A table of tantalum vacancies with their defect formation energy, maximum shift of a host atom and outward shift of the neighbours

This table holds calculated defect formation energy, maximum shift of a host atom and outward shift of the neighbours for 8 tantalum vacancies. The method was MACE-MPA-0, run in MACE 0.3.16.

```json
[
  {"crystal": "HfTa4C5", "crystal structure": "C2/m", "defect": "Ta vacancy (site 2 of 2), cell of 29 atoms", "defect formation energy (eV)": 4.573, "max. shift of a host atom (Å)": 0.11, "mean outward shift of neighbours (Å)": 0.081},
  {"crystal": "HfTa3C4", "crystal structure": "Pm-3m", "defect": "Ta vacancy, cell of 31 atoms", "defect formation energy (eV)": 4.738, "max. shift of a host atom (Å)": 0.07, "mean outward shift of neighbours (Å)": 0.065},
  {"crystal": "TiTaNb2C4", "crystal structure": "P2/m", "defect": "Ta vacancy, cell of 31 atoms", "defect formation energy (eV)": 5.488, "max. shift of a host atom (Å)": 0.07, "mean outward shift of neighbours (Å)": 0.062},
  {"crystal": "TiTaRu2", "crystal structure": "P4/mmm", "defect": "Ta vacancy, cell of 31 atoms", "defect formation energy (eV)": 1.717, "max. shift of a host atom (Å)": 0.15, "mean outward shift of neighbours (Å)": 0.025},
  {"crystal": "TaS2", "crystal structure": "–", "defect": "Ta vacancy, sheet, cell of 35 atoms", "defect formation energy (eV)": 0.153, "max. shift of a host atom (Å)": 0.16, "mean outward shift of neighbours (Å)": -0.033},
  {"crystal": "TaW6Mo", "crystal structure": "P2/m", "defect": "Ta vacancy, cell of 31 atoms", "defect formation energy (eV)": 3.814, "max. shift of a host atom (Å)": 0.09, "mean outward shift of neighbours (Å)": -0.044},
  {"crystal": "TaW2N3", "crystal structure": "P-6m2", "defect": "Ta vacancy, cell of 23 atoms", "defect formation energy (eV)": 0.970, "max. shift of a host atom (Å)": 0.07, "mean outward shift of neighbours (Å)": -0.046},
  {"crystal": "Ta5Ge3", "crystal structure": "I4/mcm", "defect": "Ta vacancy (4-fold site), cell of 31 atoms", "defect formation energy (eV)": 1.189, "max. shift of a host atom (Å)": 0.22, "mean outward shift of neighbours (Å)": -0.214}
]
```

Compare the outward shift of the neighbours with the defect formation energy. In most cases the crystal whose outward shift of the neighbours is larger also has the higher defect formation energy. Compare the Ta vacancy in HfTa4C5 and the Ta vacancy in TiTaNb2C4. The Ta vacancy in HfTa4C5 has the larger outward shift of the neighbours, 0.081 Å against 0.062 Å. But its defect formation energy, 4.573 eV, is lower than the 5.488 eV of the Ta vacancy in TiTaNb2C4. The same happens with the Ta vacancy in TaS2 and the Ta vacancy in Ta5Ge3. Of the two, the Ta vacancy in TaS2 has the larger outward shift of the neighbours: -0.033 Å as against -0.214 Å. But the defect formation energy of the Ta vacancy in TaS2 is lower than that of the Ta vacancy in Ta5Ge3, at 0.153 eV as against 1.189 eV. These are neutral defects. The pure elements serve as the source and sink of atoms for their energies.